### Table of density of states near the Fermi level and work function for sheets that contain tungsten

The table lists the density of states near the Fermi level and work function of 6 sheets that contain tungsten. All values were calculated with optB86b-vdW in VASP 6.6.1. The crystal structures had been relaxed with PBE+D3(BJ) before these calculations.

```
crystal           form  DOS within 0.2 eV of the Fermi level (states/eV per atom)  work function (eV)
TaW3S8        2 layers                                                      0.315                 5.9
TaWS4         2 layers                                                      0.449                 6.0
WTe2      single layer                                                      0.172                 4.5
NbWSn2S8  single layer                                                      0.377                 6.1
WMoTe4        2 layers                                                      0.237                 4.6
W4Te7Se       2 layers                                                      0.221                 4.5
```

The table shows a tendency. A larger work function usually comes with a higher density of states near the Fermi level. Compare NbWSn2S8 with TaWS4. NbWSn2S8 has the larger work function of the two, 6.1 eV against 6.0 eV. Its density of states near the Fermi level is still lower, 0.377 states/eV per atom against 0.449 states/eV per atom. This pair is an exception. Split the table into the 3 crystals that contain sulfur and the others. The mean work function is 6.0 eV in the first group. It is 4.5 eV in the second.